### Computed bulk modulus and elastic constant C11 for crystals that contain selenium

The following table contains the bulk modulus and elastic constant C11 of 15 crystals that contain selenium. These values were obtained by calculation with PET-OMat-S+D3(BJ), run in UPET 0.3.1.

| crystal | bulk modulus (GPa) | C11 (GPa) |
|---|---|---|
| Zn4Te3Se (P3m1) | 51.4 | 82 |
| Pt4SeS7 (P3m1) | 62.8 | 206 |
| Zn4TeSe3 (P-43m) | 58.1 | 79 |
| Cd5TeSe4 (I-4m2) | 47.7 | 72 |
| Zr2Sn3Se5S5 (P3m1) | 35.8 | 115 |
| Al7GaTe4Se4 (R3m) | 26.6 | 77 |
| BiPTe2Se (R3m) | 45.1 | 82 |
| Mo4Te2Se3S3 (P3m1) | 55.1 | 176 |
| Ge3SeS5 (P3m1) | 43.9 | 135 |
| HfSe2 (CdI2 type) | 39.8 | 124 |
| ZrSeS (P3m1) | 40.4 | 122 |
| MgZn2Te2Se (I-4m2) | 47.5 | 80 |
| Sc2Se3 (R-3m) | 38.8 | 98 |
| Zn2TeSe (I-42d) | 54.7 | 74 |
| MoSeS (P-3m1) | 55.5 | 189 |

No crystal in the table exceeded Pt4SeS7 in elastic constant C11 (206 GPa), and none fell below Cd5TeSe4 (72 GPa). Across these crystals, the bulk modulus varied without any evident pattern with respect to the elastic constant C11. The 6 crystals that contain sulfur had a mean elastic constant C11 of 157 GPa, compared with 85 GPa for the others.